# Calculated minimum direct gaps of crystals that contain carbon

This table gives the minimum direct gaps of 12 crystals that contain carbon as calculated with PBE0@PBE in GPAW. The geometries come from a prior relaxation with PBEsol, a method other than the one used for the properties. Unlike the other columns, the mean atomic mass needs no calculation. It is fixed by the chemical formula.

```
crystal,mean atomic mass (u),minimum direct gap (eV)
B2CS (R3m),16.4,4.7
Si2CO6 (C2),18.2,9.2
ZnCO3 (R-3c),25.1,7.7
Ge2CO6 (C2),28.1,6.6
Sn2CO6 (C2),38.4,4.0
SiSnC2 (R3m),42.7,3.7
BaCSNCl (P2_1/m),46.2,6.0
CaSbCN (R3m),47.0,2.0
Ge5PbC6 (P3m1),53.5,2.7
SiPbC2 (R3m),64.8,2.3
SnC (wurtzite),65.4,2.3
HfC (P6_3mc),95.3,1.9
```

Of all crystals in the table, Si2CO6 has the largest minimum direct gap, at 9.2 eV, and HfC the smallest, at 1.9 eV. The minimum direct gap and the mean atomic mass move mostly in opposite directions: a larger minimum direct gap usually goes with a lower mean atomic mass. Compare ZnCO3 with B2CS: although ZnCO3 has the larger minimum direct gap, 7.7 eV as opposed to 4.7 eV, its mean atomic mass (25.1 u) is higher than that of B2CS (16.4 u).